Table 1 gives calculated values of volume per atom and maximum atomic spin moment for 16 crystals of space group F-43m that contain cobalt. The calculations used PBE and were run in VASP. Mean atomic masses are fixed by the composition. They do not depend on the calculations.

\begin{tabular}{lrrr}
\hline
crystal & volume per atom (Å³) & max. spin moment of an atom (μB) & mean atomic mass (u) \\
\hline
MnCoNiPb & 14.66 & 3.58 & 94.9 \\
La4CdCo & 29.33 & 0.00 & 121.2 \\
Ti2CoSi & 13.61 & 1.39 & 45.7 \\
Fe2CoO4 & 10.50 & 3.55 & 33.5 \\
TaCo4W & 12.33 & 0.28 & 100.1 \\
CoNi2Sn & 13.10 & 1.01 & 73.8 \\
Co5Ni5B2 & 9.95 & 1.33 & 50.8 \\
FeCoAgPb & 16.73 & 2.94 & 107.5 \\
ZrMnAlCo & 14.08 & 0.94 & 58.0 \\
MnCoNiSi & 11.38 & 3.21 & 50.2 \\
TiAlCo4 & 12.08 & 0.88 & 51.8 \\
MnCoNiGe & 12.10 & 3.31 & 61.3 \\
MnCoNiSn & 13.78 & 3.47 & 72.8 \\
TaNbCo4 & 12.64 & 0.25 & 84.9 \\
La4ZnCo & 27.99 & 0.00 & 113.3 \\
CoNi2Mo & 12.00 & 0.85 & 68.1 \\
\hline
\end{tabular}

At 29.33 Å³, the volume per atom of La4CdCo is the largest in the set. At 9.95 Å³, that of Co5Ni5B2 is the smallest. The data show a tendency for the volume per atom and the mean atomic mass to move together. A crystal with a larger volume per atom mostly has a higher mean atomic mass. A counterexample is found in Ti2CoSi and CoNi2Mo. With 13.61 Å³ against 12.00 Å³, Ti2CoSi has the larger volume per atom. With 45.7 u against 68.1 u, its mean atomic mass is still lower than that of CoNi2Mo.

Calculated with PBE, volumes are usually a little too large. Densities come out slightly too low in consequence.